Consider 9 crystals that contain copper. For each of them, volume per atom, band gap and density were calculated with r2SCAN+D3(BJ)+SOC, using the unnamed plane-wave code, and the results are collected in the table. Calculations of this kind do not show whether all of these crystals can be made, and some of them exist only on paper.

| crystal | structure | volume per atom (Å³) | band gap (eV) | density (g/cm³) |
|---|---|---|---|---|
| CdCu2SnSe4 | I-42m | 24.12 | 0.00 | 5.8 |
| Cu2HgGeS4 | I-42m | 19.50 | 0.36 | 5.6 |
| AlTlCu2SeS3 | P1 | 20.61 | 0.36 | 5.4 |
| CdCu2SnSe2S2 | Fmm2 | 22.41 | 0.21 | 5.4 |
| CdCu2SnSeS3 | Cm | 21.61 | 0.27 | 5.1 |
| CdCu2SnS4 | I-42m | 20.83 | 0.31 | 4.8 |
| Cu3SbS4 | I-42m | 19.00 | 0.00 | 4.8 |
| AlInCu2SeS3 | P1 | 20.18 | 1.09 | 4.6 |
| Al7Cu | Cmmm | 15.06 | 0.00 | 3.5 |

Averaged over the 3 crystals that contain aluminium, the band gap comes to 0.48 eV, compared with 0.19 eV for the rest. Within this table, volume per atom and band gap show no clear relation.